**Worked example: volume per atom and formation energy of crystals that contain sulfur**

Here we look at 15 crystals that contain sulfur. Their volume per atom and formation energy, given in the table, come from calculations with PBE carried out in CP2K 2026.2. Note that the column for the mean atomic mass comes from the formula alone and not from the calculations.

```
crystal    structure  mean atomic mass (u)  volume per atom (Å³)  formation energy (eV/atom)
NaPSeS           R3m                 41.25                20.445                     -0.3807
TiMo2SnS8       C2/m                 51.25                21.170                     -0.6848
Cd2TeS          R-3m                 96.12                24.750                     -0.3643
Ta3SbS10        P4mm                 70.37                38.514                     -0.3253
Ge7Se5S2        Immm                 69.10                22.124                     -0.2429
WMoS6           P4mm                 59.02                31.452                     -0.1411
BaTiS3      P6_3/mmc                 56.28                23.761                     -1.7334
Zn7Se3S4         R3m                 58.77                21.756                     -0.7794
Cs2Y2S3O          Pm                 69.48                27.499                     -2.0275
Sn5Te4S       I4/mmm                113.60                31.961                     -0.2765
ZrSiS         P4/nmm                 50.46                17.079                     -1.2740
SnBi2S3         Immm                105.48                25.852                     -0.2037
CaHfS3           R32                 62.95                23.709                     -1.7833
Ge4Sn3S7        C2/m                 62.22                22.466                     -0.3026
ZrS        rock salt                 61.64                17.938                     -1.4403
```

The volume per atom is largest for Ta3SbS10, at 38.514 Å³, and smallest for ZrSiS, at 17.079 Å³. There is a general tendency for the mean atomic mass to be higher in crystals whose volume per atom is larger, even if not every pair follows it. A case that runs against it is WMoS6, whose volume per atom of 31.452 Å³ exceeds the 22.124 Å³ of Ge7Se5S2, while its mean atomic mass of 59.02 u is lower than the value for Ge7Se5S2, 69.10 u. We find another departure from the pattern in BaTiS3 and ZrS. With 23.761 Å³, the volume per atom of BaTiS3 is larger than the 17.938 Å³ of ZrS, and yet the mean atomic mass of BaTiS3, 56.28 u, is lower than that of ZrS, 61.64 u. We should expect the volumes from PBE to be slightly too large and the densities correspondingly slightly too low.